We report the distance to the site's neighbours and maximum gap near the Fermi level of 11 point defects in crystals that contain oxygen, calculated at the PBE level with Quantum ESPRESSO 7.5.

| crystal | crystal structure | defect | mean distance to neighbours (Å) | max. gap near the Fermi level (eV) |
|---|---|---|---|---|
| ZrO2 | Ccce | 12.5% F, +1.5% biaxial strain in the (110) plane | 2.235 | 3.79 |
| Si3GeO8 | Cmmm | Ga-doped, cell of 24 atoms | 1.940 | 3.48 |
| La3YO6 | P3m1 | 16.7% F | 2.460 | 3.03 |
| Sr2ZrTiO6 | I4/m | Sc-doped, cell of 40 atoms | 2.091 | 2.70 |
| Sr3Ti2O7 | I4/mmm | Ca-doped, cell of 24 atoms | 2.761 | 1.92 |
| TiGeO4 | P-42_1m | Sc-doped, cell of 24 atoms | 2.077 | 1.70 |
| PbTiO3 | I4/m | 25% V | 1.882 | 1.62 |
| CaSnO3 | cubic perovskite | K-doped, cell of 40 atoms | 3.010 | 1.35 |
| LaInO3 | Pnma | 4.17% P | 2.647 | 1.17 |
| BaZrO3 | cubic perovskite | 16.7% As | 2.694 | 0.82 |
| Zn5CdO6 | P3m1 | Li-doped, cell of 36 atoms | 2.027 | 0.42 |

The data provide no clear evidence of a correlation between the distance to the site's neighbours and the maximum gap near the Fermi level. The largest distance to the site's neighbours in the table belongs to K-doped CaSnO3 (3.010 Å), and the smallest to PbTiO3 with 25% V (1.882 Å).